### Computed values of work function and maximum atomic spin moment for films with (110) faces that contain iron

The following table holds calculated work function and maximum atomic spin moment for 6 films with (110) faces that contain iron. The calculations used RPBE and were run in VASP. The structures entering these calculations are those obtained earlier by relaxation with PBEsol.

```
crystal             crystal structure                    film  work function (eV)  max. spin moment of an atom (μB)
InFeCo2(110)                  Heusler                   8.3 Å                 4.3                             2.810
FeNi(110)                      P4/mmm                   8.7 Å                 4.4                             2.922
Mn2FeCuPd2Si2(110)                  –  8 Å, Cu at the surface                 4.4                             3.891
MnFePdSi(110)                       –  8 Å, Fe at the surface                 4.5                             3.662
MnFe2Co(110)                     P4mm                   7.9 Å                 4.6                             3.015
Fe(110)                           bcc                  11.9 Å                 4.6                             2.523
```

Of the crystals in the table, Mn2FeCuPd2Si2(110) has the largest maximum atomic spin moment, 3.891 μB, and Fe(110) the smallest maximum atomic spin moment, 2.523 μB. The maximum atomic spin moment does not follow the work function in any recognisable way within this table. Averaged over the 3 crystals that contain manganese, the maximum atomic spin moment is 3.523 μB. Over the remaining crystals it is 2.752 μB.